**Crystals of space group P-43m: Debye temperature and mean nearest-neighbour distance**

Below are 17 crystals of space group P-43m, each with its Debye temperature and mean nearest-neighbour distance as calculated with SevenNet-l3i5 in SevenNet 0.13.0.

```
crystal     elastic Debye temperature (K)  mean nearest-neighbour distance (Å)
B4PN3                              1308.0                               1.6398
Al3InN4                             669.1                               1.9496
Ga3InN4                             500.9                               2.0086
AlIn3N4                             427.2                               2.0234
Si4Ge3C                             392.2                               2.1271
Zr3SiC4                             381.8                               2.0657
V4Fe4BiAs3                          295.2                               2.4208
Y4Ni3PtSb4                          254.2                               2.7705
In4As3P                             233.8                               2.6323
Be3CdTe4                            230.1                               2.5442
Ga3InSb4                            183.4                               2.7131
Cd4TeSe3                            164.2                               2.7180
GaIn3Sb4                            161.1                               2.7773
Pt4Si5Ge3                           158.6                               2.5155
Pt4Si3Ge5                           132.5                               2.5474
AlIn3Bi4                            115.8                               2.8818
Rb4MoS4                             105.7                               2.7970
```

The Debye temperature ranges from 105.7 K for Rb4MoS4 up to 1308.0 K for B4PN3. Crystals with a larger mean nearest-neighbour distance mostly have a lower Debye temperature.

Compare Y4Ni3PtSb4 and Pt4Si5Ge3. The mean nearest-neighbour distance of Y4Ni3PtSb4 is larger, 2.7705 Å against 2.5155 Å, but its Debye temperature is higher: 254.2 K against 158.6 K. Cd4TeSe3 and Pt4Si3Ge5 also break the tendency. Cd4TeSe3 has the larger mean nearest-neighbour distance of the two, 2.7180 Å against 2.5474 Å, while its Debye temperature of 164.2 K is higher than the 132.5 K of Pt4Si3Ge5. Mean Debye temperature: 726.3 K for the 4 crystals that contain nitrogen, 216.0 K for all others.